## Crystals that contain titanium: transverse speed of sound and mean nearest-neighbour distance

This table covers 15 crystals that contain titanium. For each one it gives the transverse speed of sound and mean nearest-neighbour distance. We calculated these with PET-OMat-S, using UPET.

| crystal | transverse speed of sound (km/s) | mean nearest-neighbour distance (Å) |
|---|---|---|
| Ti2VWO8 (C2/m) | 3.954 | 1.98 |
| TiTa2NbO8 (Cmm2) | 3.446 | 2.00 |
| ZrTiCr2N4 (P4/mmm) | 4.431 | 2.09 |
| Ti3V2C2N3 (R3m) | 5.310 | 2.09 |
| HfTiN2 (C2/m) | 3.822 | 2.16 |
| HfTiNbN3 (P-3m1) | 3.772 | 2.19 |
| TiNbCoSi2 (I-4m2) | 3.423 | 2.44 |
| HfTiTa2Si8 (P2) | 3.812 | 2.57 |
| Ti2V2Si3Ge (Fmm2) | 3.426 | 2.59 |
| TiTaSi2 (Pmmm) | 2.988 | 2.60 |
| HfTi5Ga4 (P4/m) | 3.084 | 2.62 |
| TiNbGe2 (Pmmm) | 2.640 | 2.65 |
| Ti2VSi (P4/mmm) | 2.871 | 2.69 |
| Ti3TaCu2 (P4/mmm) | 2.348 | 2.73 |
| Ti4Al2BiSb (Pmm2) | 2.409 | 2.83 |

The mean nearest-neighbour distance is largest for Ti4Al2BiSb, at 2.83 Å. It is smallest for Ti2VWO8, at 1.98 Å. Crystals with a higher transverse speed of sound mostly have a smaller mean nearest-neighbour distance. This is a trend, not a strict rule. An exception is HfTiN2. Its transverse speed of sound is higher than that of TiTa2NbO8, at 3.822 km/s against 3.446 km/s. Its mean nearest-neighbour distance is larger, though, at 2.16 Å against 2.00 Å. Ti3V2C2N3 and Ti2VWO8 do not follow the trend either. The mean nearest-neighbour distance of Ti3V2C2N3 (2.09 Å) is larger than the mean nearest-neighbour distance of Ti2VWO8 (1.98 Å). This is even though the transverse speed of sound of Ti3V2C2N3 (5.310 km/s) is higher than that of Ti2VWO8 (3.954 km/s). For transverse speed of sound, TiTa2NbO8 and Ti2V2Si3Ge are almost equal (3.446 km/s and 3.426 km/s). For mean nearest-neighbour distance, they are clearly apart (2.00 Å and 2.59 Å).